Computed mean nearest-neighbour distance and band gap of crystals of space group P4mm that contain oxygen

This table gives calculated values of the mean nearest-neighbour distance and band gap for 11 crystals of space group P4mm that contain oxygen. All values come from PBE calculations run in GPAW.

| crystal | mean nearest-neighbour distance (Å) | band gap (eV) |
|---|---|---|
| BaSrTiRuO6 | 2.136 | 0.000 |
| NbRuMo2O10 | 1.807 | 0.000 |
| InCuO2 | 2.077 | 0.000 |
| NbVMo2O10 | 1.750 | 0.000 |
| SrTiRuPbO6 | 2.116 | 0.000 |
| MgCd2SnO4 | 2.153 | 0.223 |
| BaSnO2 | 2.343 | 1.104 |
| SrTiO3 | 2.080 | 1.877 |
| NaHf2BiO6 | 2.126 | 2.760 |
| SrZrO3 | 2.183 | 3.377 |
| SrHfO3 | 2.211 | 3.730 |

Look at the series SrTiO3 1.877 eV, SrZrO3 3.377 eV, SrHfO3 3.730 eV. One element goes down its group from left to right, and the band gap increases every time. The mean nearest-neighbour distance and the band gap tend to move together in this table, although not every pair of crystals follows the pattern. BaSrTiRuO6 and SrTiO3 go against this tendency. The mean nearest-neighbour distance is 2.136 Å for BaSrTiRuO6 and 2.080 Å for SrTiO3, so it is larger for BaSrTiRuO6, but the band gap of BaSrTiRuO6 is smaller: 0.000 eV compared with 1.877 eV.